The table lists band gap and birefringence for 11 crystals of three elements, calculated with r2SCAN in the unnamed code. A prior relaxation with PBEsol supplies the structures used here. Mean atomic masses come from the chemical formulas, not from the calculations.

| crystal | structure | band gap (eV) | birefringence, extraordinary less ordinary index | mean atomic mass (u) |
|---|---|---|---|---|
| TaCu3S4 | P-43m | 2.088 | 0.000 | 62.48 |
| Li3SbO4 | I4/mmm | 2.489 | −0.028 | 25.82 |
| Si3Ge3N8 | P-6 | 3.737 | 0.021 | 29.59 |
| TiSn3O8 | I-42m | 2.515 | −0.100 | 44.33 |
| Zr3TiO8 | I-42m | 3.847 | −0.132 | 37.46 |
| NbCu3S4 | P-43m | 1.831 | 0.000 | 51.47 |
| CsAs4F13 | I-4 | 5.854 | 0.023 | 37.75 |
| AlInO3 | P6_3/mmc | 2.993 | −0.063 | 37.96 |
| MgZnS2 | P-4m2 | 3.273 | −0.031 | 38.45 |
| Hf3TiO8 | I-42m | 3.828 | −0.121 | 59.28 |
| VCu3S4 | P-43m | 1.213 | 0.000 | 46.23 |

The birefringence ranges from -0.132 for Zr3TiO8 to 0.023 for CsAs4F13. Knowing the band gap of a crystal here says little about its birefringence.